Listed here are the transverse speed of sound, elastic constant C13 and elastic constant C44 of 12 crystals of space group I4/mmm. All values were obtained from PET-OMat-S calculations run in UPET.

```
crystal    transverse speed of sound (km/s)  C13 (GPa)  C44 (GPa)
TaNb2W5                                 2.3        182         74
Fe4Pd                                   2.3        162         85
Co3Cu2Pt2                               2.5        156        109
Ta2Nb2C3                                3.6        143        122
Co4NiSi10                               3.6        135         81
Al2Ru                                   4.2        117        154
Sc4InN5                                 5.0        111        136
HfAl3                                   3.3         62         72
Ca2PbN2                                 3.0         40         52
BaLi2Se2                                2.2         22         16
K3Fe2Cl7                                2.0         16          9
Cs5Sr2Bi3                               1.2          7          6
```

Where a crystal has a higher elastic constant C44 than another, its transverse speed of sound is in most cases higher as well. An exception is found for Fe4Pd and HfAl3: Fe4Pd has the higher elastic constant C44 of the two (85 GPa against 72 GPa), yet its transverse speed of sound is lower (2.3 km/s against 3.3 km/s). A further exception is found for TaNb2W5 and Ca2PbN2: TaNb2W5 has the higher elastic constant C44 of the two (74 GPa against 52 GPa), yet its transverse speed of sound is lower (2.3 km/s against 3.0 km/s). The highest elastic constant C44 in the table is found for Al2Ru (154 GPa), and the lowest elastic constant C44 for Cs5Sr2Bi3 (6 GPa).